The minimum direct gaps tabulated here were calculated for 13 crystals that contain oxygen. The calculations used revPBE and were run in SIESTA. Each structure had already been relaxed with PBEsol, and these calculations were performed on the resulting geometries. The mean atomic mass listed here requires no calculation beyond averaging the atomic masses in the formula.

| crystal | structure | mean atomic mass (u) | minimum direct gap (eV) |
|---|---|---|---|
| SiO2 | P6_222 | 20.0 | 6.2 |
| GaCuC2O6 | R-3 | 25.3 | 0.7 |
| Sc2O3 | R-3c | 27.6 | 4.3 |
| HfSi2O6 | C222 | 36.7 | 5.5 |
| BaTi2SnO6 | P4/mmm | 44.8 | 1.6 |
| HfSiO4 | P4/nbm | 45.1 | 4.2 |
| Sr2HfTiO6 | I4/m | 49.8 | 2.8 |
| AlInCd3O6 | R3m | 52.3 | 0.2 |
| LuAl2BiO6 | P4/mmm | 53.4 | 2.9 |
| HfSn3O8 | Cm | 55.2 | 2.1 |
| AlBiO3 | I4/mcm | 56.8 | 1.8 |
| BaScIO2 | Cmcm | 68.2 | 3.2 |
| BaHf2SnO6 | P4/mmm | 70.9 | 3.2 |

Of the crystals listed, SiO2 has the largest minimum direct gap, at 6.2 eV, and AlInCd3O6 the smallest minimum direct gap, at 0.2 eV. No clear relationship between the mean atomic mass and the minimum direct gap emerges from this table.